For 12 point defects in crystals that contain potassium, the change in volume per atom, substitution energy and distance to the site's neighbours were calculated with PBE using VASP 6.6.1, and the results are given below.

```
crystal   crystal structure                                                              defect  change in volume (%)  substitution energy (eV)  mean distance to neighbours (Å)
KAgMo2C2              P-6m2                                          Cu-doped, cell of 24 atoms                 −1.29                       0.2                            3.035
CsKF2                P4/mmm                                          Ba-doped, cell of 32 atoms                  1.51                      −0.1                            2.649
K2NbSbO6              Fm-3m                                          Sn-doped, cell of 40 atoms                  1.19                       6.3                            2.069
KZnP               P6_3/mmc  In-doped, −1% biaxial strain in the (0001) plane, cell of 24 atoms                  1.78                       1.4                            2.472
KNaTiF6               F-43m                                          Rb-doped, cell of 36 atoms                  0.98                       0.0                            3.021
K2WCl6                Fm-3m                                          Tl-doped, cell of 36 atoms                  0.28                       1.9                            3.543
KYC4                   C2/m                                          Ca-doped, cell of 36 atoms                  1.11                       2.7                            2.664
KAuC2N2                 R-3                                          Sr-doped, cell of 36 atoms                 −4.55                      −0.4                            2.632
K6BrCl5                P2/m                                          Cu-doped, cell of 24 atoms                 −0.60                       3.6                            3.106
KNbSe2             P6_3/mmc  Br-doped, −2% biaxial strain in the (0001) plane, cell of 32 atoms                  0.91                       1.5                            2.735
K2S            antifluorite                                          Cl-doped, cell of 24 atoms                  3.28                       0.1                            3.418
KHgSb                 P-6m2                                          Ag-doped, cell of 24 atoms                 −0.99                       0.2                            2.726
```

The highest substitution energy was found for Sn-doped K2NbSbO6, at 6.3 eV. The lowest substitution energy belonged to Sr-doped KAuC2N2, at −0.4 eV. In these results, change in volume per atom and substitution energy did not appear to be related in any clear way.

Only neutral defects were considered, with energies for atoms exchanged with the pure elements.